## Computed band gaps for a set of crystals that contain oxygen

For 10 crystals that contain oxygen, the band gaps were calculated with vdW-DF2. The program used was SIESTA. The table below shows the results. All structures had first been relaxed with PBE. The properties were then calculated with another method. Unlike the other columns, the mean atomic mass is fixed by the formula and needs no calculation.

<table>
<tr><th>crystal</th><th>mean atomic mass (u)</th><th>band gap (eV)</th></tr>
<tr><td>HfZnIn2O6 (P-6m2)</td><td>56.95</td><td>0.000</td></tr>
<tr><td>ZrHfO4 (P-4m2)</td><td>55.62</td><td>4.221</td></tr>
<tr><td>LaNbO4 (P-4m2)</td><td>49.30</td><td>1.369</td></tr>
<tr><td>CrW2O9 (Cmmm)</td><td>46.97</td><td>0.000</td></tr>
<tr><td>AlInO3 (R3c)</td><td>37.96</td><td>2.349</td></tr>
<tr><td>YTiO3 (R-3c)</td><td>36.95</td><td>0.000</td></tr>
<tr><td>YTiO3 (P6_3/mmc)</td><td>36.95</td><td>0.000</td></tr>
<tr><td>KScNb2O6 (P4/mmm)</td><td>36.59</td><td>0.000</td></tr>
<tr><td>LiNbO3 (R3c)</td><td>29.57</td><td>3.445</td></tr>
<tr><td>SiGeO4 (C222_1)</td><td>27.45</td><td>3.884</td></tr>
</table>

The mean atomic mass does not follow the band gap in any clear way for these crystals.